The following table holds minimum direct gaps of 8 crystals that contain oxygen, as computed with r2SCAN in VASP. We take structures that were relaxed beforehand with PBEsol, not with the method of these calculations. We take the mean atomic mass from the formula, not from the calculations.

```
crystal            mean atomic mass (u)  minimum direct gap (eV)
ScPO4 (I4_1/amd)                     23                      5.6
SiGe2SnO8 (C2/m)                     35                      2.6
LiInO2 (I4_1/amd)                    38                      3.2
YNbO4 (P2_1/c)                       41                      2.6
Zr2HfSiO8 (I-4)                      43                      4.8
Zr3HfO8 (Amm2)                       48                      4.8
AlBiO4 (P3_221)                      50                      1.7
Sr3HfSnO7 (I4mm)                     56                      4.2
```

The minimum direct gap is largest for ScPO4 (5.6 eV) and smallest for AlBiO4 (1.7 eV). We find no clear link between the mean atomic mass and the minimum direct gap for these crystals.

These results do not settle whether all the crystals can be made. A few of them exist only on paper.